## Point defects in crystals that contain platinum: defect formation energy, maximum shift of a host atom and outward shift of the neighbours

SevenNet-0 calculations in SevenNet gave the defect formation energy, maximum shift of a host atom and outward shift of the neighbours listed here for 7 point defects in crystals that contain platinum.

| crystal | crystal structure | defect | defect formation energy (eV) | max. shift of a host atom (Å) | mean outward shift of neighbours (Å) |
|---|---|---|---|---|---|
| Ni2PdPt | Pmmm | Pd-on-Pt antisite, cell of 32 atoms | 0.3 | 0.027 | 0.0 |
| FeNi6Pt | Fm-3m | Ni-on-Pt antisite, cell of 32 atoms | 0.3 | 0.057 | −0.1 |
| Li2PtSb | F-43m | Li-on-Pt antisite, cell of 32 atoms | 0.5 | 0.061 | 0.0 |
| PdPtSi | I-4m2 | Si-on-Pt antisite, +3% biaxial strain in the (001) plane, cell of 24 atoms | 1.2 | 0.124 | 0.0 |
| PtIrMo6 | Pm-3 | Mo vacancy, cell of 31 atoms | 2.0 | 0.139 | 0.0 |
| YPt2Si2 | P4/nmm | Pt vacancy (5-fold site), cell of 29 atoms | 2.4 | 0.200 | −0.2 |
| PdPtTeS | Pmm2 | Te vacancy, cell of 31 atoms | 1.9 | 0.414 | 0.2 |

The Te vacancy in PdPtTeS has the largest maximum shift of a host atom in the table, 0.414 Å, and the Pd-on-Pt antisite in Ni2PdPt the smallest, 0.027 Å. In most pairs of crystals, the one with the higher defect formation energy also has the larger maximum shift of a host atom. The Mo vacancy in PtIrMo6 goes against this: its defect formation energy is higher than that of the Te vacancy in PdPtTeS (2.0 eV against 1.9 eV), yet its maximum shift of a host atom is smaller (0.139 Å against 0.414 Å). Defect energies are for neutral defects, with atoms exchanged with the pure elements.